Table of change in volume per atom, maximum gap near the Fermi level and maximum atomic spin moment: mercury-doped crystals

For 8 mercury-doped crystals, change in volume per atom, maximum gap near the Fermi level and maximum atomic spin moment were calculated with r2SCAN in the unnamed plane-wave code, and the table gives the results.

| crystal | crystal structure | defect | change in volume (%) | max. gap near the Fermi level (eV) | max. spin moment of an atom (μB) |
|---|---|---|---|---|---|
| SrAlGaS4 | P4/nbm | Hg-doped, cell of 28 atoms | 0.64 | 2.620 | 0.14 |
| LaInCu2O4 | C2/m | Hg-doped, cell of 32 atoms | 1.27 | 1.427 | 0.20 |
| Al2O3 | R-3c | Hg-doped, cell of 70 atoms | 2.21 | 4.747 | 0.21 |
| GaF3 | R-3c | Hg-doped, cell of 32 atoms | 3.01 | 4.293 | 0.32 |
| CaAl2O4 | P2_1/m | Hg-doped, cell of 56 atoms | 3.23 | 3.527 | 0.26 |
| LiNbO3 | R-3 | Hg-doped, cell of 40 atoms | 5.19 | 3.114 | 0.22 |
| AlAgO2 | R-3m | Hg-doped, cell of 28 atoms | 5.52 | 1.402 | 0.15 |
| Li2O | antifluorite | Hg-doped, cell of 48 atoms | 6.58 | 2.258 | 0.15 |

Maximum gap near the Fermi level and maximum atomic spin moment tend to rise together in this table. The tendency fails for Hg-doped SrAlGaS4 and Hg-doped LaInCu2O4: maximum gap near the Fermi level 2.620 eV against 1.427 eV, maximum atomic spin moment 0.14 μB against 0.20 μB. The crystal with the larger maximum gap near the Fermi level, Hg-doped SrAlGaS4, has the smaller maximum atomic spin moment. Maximum atomic spin moment values of 0.21 μB for Hg-doped Al2O3 and 0.26 μB for Hg-doped CaAl2O4 give another exception: the maximum atomic spin moment of Hg-doped Al2O3 is smaller, although its maximum gap near the Fermi level is larger (4.747 eV against 3.527 eV).